### Crystals of three elements: volume per atom and density

We take 13 crystals of three elements and compare their volume per atom and density, calculated with AM05 using SIESTA 5.4.2. Mean atomic mass is read off the composition, so it is not a result of the runs.

| crystal | structure | mean atomic mass (u) | volume per atom (Å³) | density (g/cm³) |
|---|---|---|---|---|
| Rb5Ca2As3 | I4/mmm | 73.2 | 36.2 | 3.4 |
| CaTl2Sn | P4/mmm | 141.9 | 27.3 | 8.6 |
| Ga3SbAs2 | P3m1 | 80.1 | 25.2 | 5.3 |
| MgSiAs2 | P3m1 | 50.6 | 24.5 | 3.4 |
| MnZnSe2 | P3m1 | 69.6 | 24.3 | 4.7 |
| Zn2TeS | R3m | 72.6 | 23.5 | 5.1 |
| SnSiO4 | F-43m | 35.1 | 23.0 | 2.5 |
| Ga3InP4 | P-43m | 56.0 | 21.8 | 4.3 |
| ZnCdO2 | P-4m2 | 52.4 | 13.8 | 6.3 |
| ScTaO4 | Cmmm | 48.3 | 11.8 | 6.8 |
| CdGeO3 | R-3 | 46.6 | 11.6 | 6.7 |
| SrZnH4 | P4/mmm | 26.2 | 11.5 | 3.8 |
| ScGaO3 | R3c | 32.5 | 10.7 | 5.0 |

The volume per atom spans from ScGaO3, at 10.7 Å³, to Rb5Ca2As3, at 36.2 Å³. As the mean atomic mass goes up, the volume per atom mostly goes up with it. Zn2TeS breaks this: its mean atomic mass is higher than that of MgSiAs2, 72.6 u against 50.6 u, yet its volume per atom is smaller, 23.5 Å³ against 24.5 Å³. A further case that does not fit is ZnCdO2 against SnSiO4. Here ZnCdO2 has the higher mean atomic mass, 52.4 u to 35.1 u, but its volume per atom is smaller, 13.8 Å³ to 23.0 Å³. Rb5Ca2As3 and Zn2TeS have nearly the same mean atomic mass, 73.2 u and 72.6 u, but clearly different volumes per atom, 36.2 Å³ and 23.5 Å³.